Computed effective electron mass, density and formation energy for crystals of two elements

This table lists 11 crystals of two elements. For each one it gives the effective electron mass, density and formation energy. All values were calculated with rev-vdW-DF2 in VASP 6.6.1.

```
crystal  structure  electron mass (mₑ)  density (g/cm³)  formation energy (eV/atom)
H2O         P4_2nm                 0.5            1.628                      −1.028
BP           P-6m2                 0.3            2.173                      −0.015
MgCl2    CdI2 type                 0.4            2.388                      −2.067
AlSe          C2/m                 0.4            3.417                      −0.684
SnF4        I4/mmm                 0.6            4.839                      −2.441
Ge5O6       P2_1/c                 0.5            4.864                      −1.478
GaN          P-6m2                 0.2            5.098                      −0.229
BaO      rock salt                 0.5            6.031                      −2.785
Bi2S3         C2/m                 0.2            6.717                      −0.413
PbSe        I4/mmm                 0.1            8.099                      −0.572
Pb3O4       P2_1/c                 1.2            8.616                      −1.121
```

For the formation energy, the two ends are BP at −0.015 eV/atom and BaO at −2.785 eV/atom. Put the formation energy next to the effective electron mass. Mostly, when one goes up, the other goes down.

The trend isn't perfect. Compare BP with PbSe. Formation energy: −0.015 eV/atom and −0.572 eV/atom. Effective electron mass: 0.3 mₑ and 0.1 mₑ. So BP has the higher formation energy, but its effective electron mass is larger. Another exception is Pb3O4 and BaO. Of the two, Pb3O4 has the higher formation energy, −1.121 eV/atom to −2.785 eV/atom. Yet the effective electron mass of Pb3O4 is larger, 1.2 mₑ to 0.5 mₑ.